## Calculated formation energy, density and volume per atom of crystals of space group I4mm

Calculations with PBE+D3(BJ) in VASP 6.6.1 gave the formation energy, density and volume per atom shown here. The set covers 9 crystals of space group I4mm. Mean atomic mass comes from the formula, not from the calculations.

| crystal | formation energy (eV/atom) | density (g/cm³) | volume per atom (Å³) | mean atomic mass (u) |
|---|---|---|---|---|
| In2NiBi2 | 0.04 | 9.742 | 24.08 | 141.3 |
| In2CuBi2 | 0.11 | 9.574 | 24.67 | 142.2 |
| ZrGePb2O6 | -2.04 | 8.722 | 12.84 | 67.4 |
| InAgSn | 0.01 | 8.378 | 22.55 | 113.8 |
| CuSn7O8 | -1.25 | 6.229 | 17.04 | 63.9 |
| MgSn7O8 | -1.49 | 5.855 | 17.43 | 61.5 |
| CuSnO2 | -0.88 | 5.669 | 15.69 | 53.6 |
| Ca3BiAsO7 | -1.97 | 4.922 | 14.51 | 43.0 |
| Mg3PbO4 | -2.00 | 4.354 | 16.40 | 43.0 |

In most cases, where the volume per atom is larger, the formation energy is higher. MgSn7O8 goes against this. Its volume per atom is larger than that of CuSnO2 (17.43 Å³ against 15.69 Å³). Yet its formation energy is lower (-1.49 eV/atom against -0.88 eV/atom).

Mean formation energy: 0.05 eV/atom for the 3 crystals that contain indium, -1.60 eV/atom for the others. The formation energy is highest for In2CuBi2 and lowest for ZrGePb2O6. The two values are 0.11 eV/atom and -2.04 eV/atom.